## Table of static permittivity and density for crystals of space group Immm

The table lists the static permittivity and density of 7 crystals of space group Immm, which we calculate with PBE in Quantum ESPRESSO.

| crystal | static relative permittivity | density (g/cm³) |
|---|---|---|
| Sc2InN3 | 50 | 5.70 |
| Mg2ZnO3 | 16 | 4.57 |
| Ca3MgF8 | 7 | 2.73 |
| CaMg3F8 | 7 | 2.91 |
| Cs3BrCl2 | 7 | 3.29 |
| LiC | 6 | 1.34 |
| NaO | 5 | 2.35 |

In most cases, a higher static permittivity goes with a higher density. The tendency does not hold for LiC and NaO. Although LiC has the higher static permittivity of the two, 6 against 5, its density of 1.34 g/cm³ is lower than the 2.35 g/cm³ of NaO. Sc2InN3 has the highest static permittivity in the table, 50, and NaO has the lowest static permittivity, 5.